The table lists the density of states near the Fermi level and formation energy of 7 crystals that contain germanium, calculated at the PBE level with VASP. The mean atomic mass requires no calculation and is obtained from the chemical formula.

| crystal | structure | mean atomic mass (u) | DOS within 0.2 eV of the Fermi level (states/eV per atom) | formation energy (eV/atom) |
|---|---|---|---|---|
| RhGe | CsCl type | 87.77 | 1.18 | −0.286 |
| SiGe3Sn2 | P3m1 | 80.57 | 0.07 | 0.089 |
| Ni3PtSi2Ge2 | Amm2 | 71.57 | 0.30 | −0.334 |
| NiGe | NiAs type | 65.66 | 0.51 | −0.275 |
| GeSnS4 | Cmmm | 53.26 | 0.15 | −0.062 |
| Ge5C3 | Pmm2 | 49.90 | 0.11 | 0.519 |
| Sc2CuGeN4 | P-6m2 | 35.26 | 0.44 | −0.478 |

Crystals with a higher density of states near the Fermi level tend to have a lower formation energy. This tendency is not without exceptions. Although RhGe has the higher density of states near the Fermi level (1.18 states/eV per atom against 0.44 states/eV per atom for Sc2CuGeN4), its formation energy of −0.286 eV/atom is higher than that of Sc2CuGeN4, −0.478 eV/atom. Among the crystals considered, Ge5C3 has the highest formation energy (0.519 eV/atom), while Sc2CuGeN4 has the lowest (−0.478 eV/atom).